**Notes on density, mean nearest-neighbour distance and density of states near the Fermi level of crystals of space group Pm-3m**

Below are the density, mean nearest-neighbour distance and density of states near the Fermi level for 15 crystals of space group Pm-3m. All values are my own calculations, done with vdW-DF-C09 in SIESTA 5.4.2.

| crystal | density (g/cm³) | mean nearest-neighbour distance (Å) | DOS within 0.2 eV of the Fermi level (states/eV per atom) |
|---|---|---|---|
| Ni4N | 8.3 | 1.995 | 1.59 |
| Mn4N | 7.7 | 2.002 | 0.98 |
| Fe4N | 7.7 | 2.014 | 1.30 |
| Ti3CrN4 | 5.7 | 2.095 | 0.39 |
| Ti3NbN4 | 6.2 | 2.135 | 0.42 |
| HfTi3N4 | 7.8 | 2.155 | 0.41 |
| ZrTi3N4 | 6.0 | 2.164 | 0.41 |
| Sc3ZnO | 4.5 | 2.333 | 0.41 |
| Ga4N | 5.9 | 2.358 | 0.47 |
| MgSc3O | 3.3 | 2.411 | 0.54 |
| S | 3.2 | 2.564 | 0.46 |
| Ca3SiN | 2.5 | 2.572 | 0.75 |
| Ca3GeN | 3.2 | 2.577 | 0.74 |
| Ca3SnN | 3.7 | 2.622 | 0.72 |
| Cd3SbAs | 6.5 | 2.787 | 0.87 |

As a rule in this table, a larger mean nearest-neighbour distance goes together with a lower density. Cd3SbAs and Sc3ZnO go against this. Cd3SbAs has the larger mean nearest-neighbour distance of the two, 2.787 Å compared with 2.333 Å, but its density, 6.5 g/cm³, is higher than the 4.5 g/cm³ of Sc3ZnO. I find a steady increase in mean nearest-neighbour distance when one element moves down its group: Ca3SiN 2.572 Å, Ca3GeN 2.577 Å, Ca3SnN 2.622 Å. The mean nearest-neighbour distance ranges from 1.995 Å for Ni4N to 2.787 Å for Cd3SbAs.